Crystals with the wurtzite structure: Young's modulus, elastic constant C12, elastic constant C33 and lattice parameter c

The table below lists Young's modulus, elastic constant C12, elastic constant C33 and lattice parameter c for 13 crystals with the wurtzite structure, all calculated with SevenNet-0 in SevenNet 0.13.0.

<table>
<tr><th>crystal</th><th>Young's modulus (GPa)</th><th>C12 (GPa)</th><th>C33 (GPa)</th><th>c (Å)</th></tr>
<tr><td>InSb</td><td>34.4</td><td>30.34</td><td>62</td><td>7.711</td></tr>
<tr><td>MgSe</td><td>51.8</td><td>37.26</td><td>75</td><td>6.917</td></tr>
<tr><td>InP</td><td>76.2</td><td>39.70</td><td>87</td><td>6.856</td></tr>
<tr><td>BeTe</td><td>46.5</td><td>46.83</td><td>92</td><td>6.596</td></tr>
<tr><td>SiGe</td><td>85.3</td><td>55.49</td><td>142</td><td>6.586</td></tr>
<tr><td>MgS</td><td>55.7</td><td>41.05</td><td>77</td><td>6.535</td></tr>
<tr><td>AlP</td><td>85.0</td><td>69.49</td><td>150</td><td>6.358</td></tr>
<tr><td>BeSe</td><td>94.8</td><td>45.63</td><td>135</td><td>6.043</td></tr>
<tr><td>CdO</td><td>51.4</td><td>80.38</td><td>109</td><td>5.855</td></tr>
<tr><td>BeS</td><td>127.9</td><td>67.25</td><td>165</td><td>5.632</td></tr>
<tr><td>CuO</td><td>47.8</td><td>113.10</td><td>161</td><td>5.327</td></tr>
<tr><td>MgO</td><td>115.1</td><td>90.52</td><td>129</td><td>5.176</td></tr>
<tr><td>BeO</td><td>337.6</td><td>126.61</td><td>416</td><td>4.398</td></tr>
</table>

Of the crystals listed, BeO has the highest elastic constant C12, 126.61 GPa, and InSb the lowest, 30.34 GPa. The elastic constant C12 and the lattice parameter c mostly move in opposite directions in this table. Against the trend, BeTe combines a higher elastic constant C12 than MgS (46.83 GPa versus 41.05 GPa) with a larger lattice parameter c (6.596 Å versus 6.535 Å). Replacing one element by the next in its group lowers the elastic constant C12 at each step: MgO 90.52 GPa, MgS 41.05 GPa, MgSe 37.26 GPa.